We used the unnamed code with HSE06 to calculate the longitudinal speed of sound and effective electron mass of 15 crystals of four elements. The table shows the values.

\begin{tabular}{lrr}
\hline
crystal & longitudinal speed of sound (km/s) & electron mass (mₑ) \\
\hline
Mg2GaAgSe4 (I-42m) & 4.15 & 0.172 \\
Mg2Cd2Te3S (Cm) & 3.71 & 0.173 \\
LiGa2AgSe4 (I-4) & 3.85 & 0.181 \\
Ga2CuPS2 (I-4m2) & 5.70 & 0.199 \\
Mg2Cd2TeS3 (Cm) & 4.40 & 0.211 \\
InSb2BrO4 (P4/mmm) & 4.55 & 0.257 \\
SiGe4SnN8 (Pm) & 7.24 & 0.283 \\
YInCO (P6\_3mc) & 6.25 & 0.298 \\
Ag2AsPN4 (I-4) & 6.33 & 0.323 \\
Si2Ge3SnN8 (Pm) & 8.02 & 0.326 \\
Si3Ge2SnN8 (Pm) & 8.30 & 0.366 \\
YScCO (P6\_3mc) & 7.36 & 0.761 \\
TiGeN2O (Cc) & 6.68 & 1.969 \\
Sc2TaNbO8 (P2) & 7.07 & 1.993 \\
Ba2AgSbO6 (I4/m) & 4.94 & 3.970 \\
\hline
\end{tabular}

There is a tendency for the effective electron mass to increase with the longitudinal speed of sound. The tendency does not hold for SiGe4SnN8 and Ba2AgSbO6. Although the longitudinal speed of sound of SiGe4SnN8 is higher (7.24 km/s against 4.94 km/s), its effective electron mass is smaller (0.283 mₑ against 3.970 mₑ). The effective electron mass ranges from 0.172 mₑ for Mg2GaAgSe4 to 3.970 mₑ for Ba2AgSbO6.

These calculations do not show whether all of these crystals can be made. Some exist only on paper.